Table of distance to the site's neighbours and change in volume per atom for point defects in crystals that contain antimony

Listed here are distance to the site's neighbours and change in volume per atom for 8 point defects in crystals that contain antimony. They were obtained from calculations with VASP 6.6.1 at the PBE+D3(BJ) level.

| crystal | crystal structure | defect | mean distance to neighbours (Å) | change in volume (%) |
|---|---|---|---|---|
| Sb2Te2Se | R-3m | 14.3% I | 3.228 | 2.6 |
| BiSb5Te6 | P3m1 | I-doped, cell of 36 atoms | 3.221 | 1.1 |
| SbTe | P-3m1 | I-doped, cell of 36 atoms | 3.346 | 0.8 |
| BiSb3Te6 | R3m | Cl-doped, cell of 30 atoms | 2.974 | -0.4 |
| Sb2Te2S | P3m1 | P-doped, cell of 45 atoms | 2.685 | -1.0 |
| BiSbSe3 | R3m | Ge-doped, cell of 35 atoms | 2.814 | -1.1 |
| ScSbTe2Se | R3m | 14.3% P | 2.553 | -1.8 |
| Sb2Se3 | Pnma | 12.5% Ti | 2.692 | -5.4 |

- The change in volume per atom ranges from -5.4 % for Sb2Se3 with 12.5% Ti to 2.6 % for Sb2Te2Se with 14.3% I.
- A larger distance to the site's neighbours mostly goes with a larger change in volume per atom in this set.
- The tendency does not hold for I-doped SbTe compared with Sb2Te2Se with 14.3% I. With a larger distance to the site's neighbours (3.346 Å, against 3.228 Å for Sb2Te2Se with 14.3% I), I-doped SbTe has a smaller change in volume per atom, 0.8 % against 2.6 %.